Table of minimum direct gaps for crystals of three elements

The table lists the minimum direct gaps of 9 crystals of three elements, which we calculate with PBE+rVV10L+U in VASP 6.6.1. We relax the crystal structures with PBEsol before these calculations. The formula alone gives the mean atomic mass, so this column is not a calculated result.

```
crystal    structure  minimum direct gap (eV)  mean atomic mass (u)
Ag5Br2Cl3       Immm                      0.8                    81
Cu5Br2Cl3       Immm                      1.5                    58
CdGeN2          R-3m                      1.0                    53
WMoO6           Pmm2                      0.9                    47
Na5Br2Cl3       Immm                      4.3                    38
HfSi3O8           C2                      5.0                    33
MgZnO2          P3m1                      2.2                    30
Si3SnO8           C2                      3.5                    28
ZrSi3O8           C2                      5.1                    25
```

ZrSi3O8 has the largest minimum direct gap in the table, 5.1 eV, and Ag5Br2Cl3 has the smallest minimum direct gap, 0.8 eV. In most cases, a higher mean atomic mass goes with a smaller minimum direct gap. Cu5Br2Cl3 and WMoO6 go against this tendency. The mean atomic mass of Cu5Br2Cl3 is higher (58 u against 47 u), yet its minimum direct gap is larger (1.5 eV against 0.9 eV).